Crystals of space group P-43m that contain phosphorus: lattice parameter a and bulk modulus

Here we collect 10 crystals of space group P-43m that contain phosphorus and list their lattice parameter a and bulk modulus. All values were calculated with PBE, using the unnamed code.

| crystal | a (Å) | bulk modulus (GPa) |
|---|---|---|
| Al3BP4 | 5.277 | 95.19 |
| In4PN3 | 5.278 | 98.14 |
| In4P3N | 5.730 | 69.05 |
| Li4Zn4AsP3 | 5.802 | 61.21 |
| Li4Zn4As3P | 5.911 | 56.30 |
| In4AsP3 | 6.014 | 56.81 |
| Zn3Sb2P4 | 6.019 | 54.04 |
| In4As3P | 6.131 | 51.00 |
| Cd3Sb2P4 | 6.246 | 50.10 |
| Y3ZnTlP4 | 6.488 | 39.81 |

A larger lattice parameter a usually goes with a lower bulk modulus in this table. This is a tendency, and it has exceptions. The tendency does not hold everywhere. Take In4PN3 and Al3BP4: In4PN3 has the larger lattice parameter a, 5.278 Å against 5.277 Å, but its bulk modulus of 98.14 GPa is higher than the 95.19 GPa of Al3BP4. If we sort the table by bulk modulus, In4PN3 comes out on top with 98.14 GPa and Y3ZnTlP4 at the bottom with 39.81 GPa.